A table of density of states near the Fermi level and maximum atomic spin moment for crystals that contain silicon

This table lists the density of states near the Fermi level and maximum atomic spin moment of 6 crystals that contain silicon. The values were calculated with AM05 in SIESTA. A relaxation with PBE was done first. The calculations here use the resulting structures. The mean atomic mass column was not calculated. It comes from the formula of each crystal.

```
crystal         structure  mean atomic mass (u)  DOS within 0.2 eV of the Fermi level (states/eV per atom)  max. spin moment of an atom (μB)
Pd3Ru3Si2Ge           P-6                    83                                                      0.996                              0.00
MnSi                P2_13                    42                                                      0.751                              0.88
Co3Pd3Si2Ge           P-6                    69                                                      0.968                              0.60
VPtSi        half-Heusler                    91                                                      0.858                              1.09
VNiSi        half-Heusler                    46                                                      1.370                              0.83
Ru2Si            P6_3/mmc                    77                                                      1.412                              0.00
```

In most cases, a larger maximum atomic spin moment goes with a lower density of states near the Fermi level. One exception can be seen when VPtSi is compared with MnSi. VPtSi has the larger maximum atomic spin moment, 1.09 μB against 0.88 μB. But its density of states near the Fermi level is higher, 0.858 states/eV per atom against 0.751 states/eV per atom.